**Properties of boron interstitials: maximum shift of a host atom, defect formation energy and density of states near the Fermi level**

The following entries cover 12 boron interstitials. Their maximum shift of a host atom, defect formation energy and density of states near the Fermi level are calculated values, obtained with r2SCAN in VASP.

```
crystal   crystal structure                            defect  max. shift of a host atom (Å)  defect formation energy (eV)  DOS within 0.4 eV of the Fermi level (states/eV per atom)
Ba3N               P6_3/mcm  B interstitial, cell of 25 atoms                          1.148                         0.392                                                        0.8
AlPd6BBi                P-6  B interstitial, cell of 28 atoms                          0.860                         0.417                                                        0.3
HfB2                 P6/mmm  B interstitial, cell of 25 atoms                          0.701                         8.673                                                        0.1
BaAl9Fe2             P6/mmm  B interstitial, cell of 25 atoms                          0.452                         1.031                                                        0.3
OsO2                 rutile  B interstitial, cell of 25 atoms                          0.352                         0.855                                                        0.4
ZrSi2                  Cmcm  B interstitial, cell of 31 atoms                          0.269                         2.614                                                        0.3
MgAl2                  Cmmm  B interstitial, cell of 37 atoms                          0.235                         0.915                                                        0.4
ScTi2Pt9             P4/mmm  B interstitial, cell of 25 atoms                          0.138                         1.027                                                        0.7
Rh                      fcc  B interstitial, cell of 28 atoms                          0.123                        -0.137                                                        1.3
Ti                      fcc  B interstitial, cell of 28 atoms                          0.122                        -0.756                                                        1.4
TiMoN2                P-3m1  B interstitial, cell of 37 atoms                          0.121                         2.364                                                        0.3
ZrH2                 I4/mmm  B interstitial, cell of 25 atoms                          0.111                         1.774                                                        0.3
```

The maximum shift of a host atom is largest for the B interstitial in Ba3N and smallest for the B interstitial in ZrH2, the two values being 1.148 Å and 0.111 Å. Within this set, knowing the maximum shift of a host atom of a crystal says little about its density of states near the Fermi level. Crystals that contain titanium, 3 in number, show a mean maximum shift of a host atom of 0.127 Å, compared with 0.472 Å for the rest. The B interstitial in Rh and the B interstitial in TiMoN2 have almost the same maximum shift of a host atom (0.123 Å and 0.121 Å), but their densities of states near the Fermi level differ clearly: 1.3 states/eV per atom against 0.3 states/eV per atom. The defects are neutral, and their energies are for atoms exchanged with the pure elements.